Elastic constant C13 and minimum optical phonon frequency computed for a set of crystals of space group P-4m2

For 18 crystals of space group P-4m2, the elastic constant C13 and minimum optical phonon frequency were calculated with PET-OMat-S+D3(BJ) using UPET 0.3.1, and the results are given below.

| crystal | C13 (GPa) | min. optical phonon at Γ (cm⁻¹) |
|---|---|---|
| ZnHgI4 | 10 | 19 |
| CdHgI4 | 11 | 16 |
| HgICl | 14 | 11 |
| CsRbMgSe2 | 17 | 47 |
| CdHgCl4 | 20 | 25 |
| AlInBi2 | 31 | 23 |
| AlGaIn2Sb4 | 36 | 35 |
| Cd4TeS3 | 47 | 26 |
| AlGaIn2As4 | 48 | 46 |
| AlGaIn2P4 | 58 | 59 |
| Al3CuP2Se2 | 63 | 62 |
| ZrTiCo2Bi2 | 67 | 74 |
| ZrTiCo2Sb2 | 75 | 109 |
| ZrTiCo2As2 | 95 | 147 |
| YGaN2 | 110 | 163 |
| ScInN2 | 111 | 155 |
| YScN2 | 117 | 198 |
| HfSiC2 | 131 | 194 |

Crystals with a higher minimum optical phonon frequency mostly had a higher elastic constant C13 as well. Against this tendency, the elastic constant C13 of CsRbMgSe2 (17 GPa) was lower than that of Cd4TeS3 (47 GPa), even though its minimum optical phonon frequency was higher (47 cm⁻¹ against 26 cm⁻¹). ZnHgI4 and HgICl formed a further exception: ZnHgI4 had the higher minimum optical phonon frequency of the two (19 cm⁻¹ against 11 cm⁻¹), yet its elastic constant C13 of 10 GPa was lower than the 14 GPa of HgICl. The 3 crystals that contain nitrogen had a mean minimum optical phonon frequency of 172 cm⁻¹, the others one of 60 cm⁻¹. It was not shown by calculations of this kind that all of these crystals can be made, and some exist only on paper.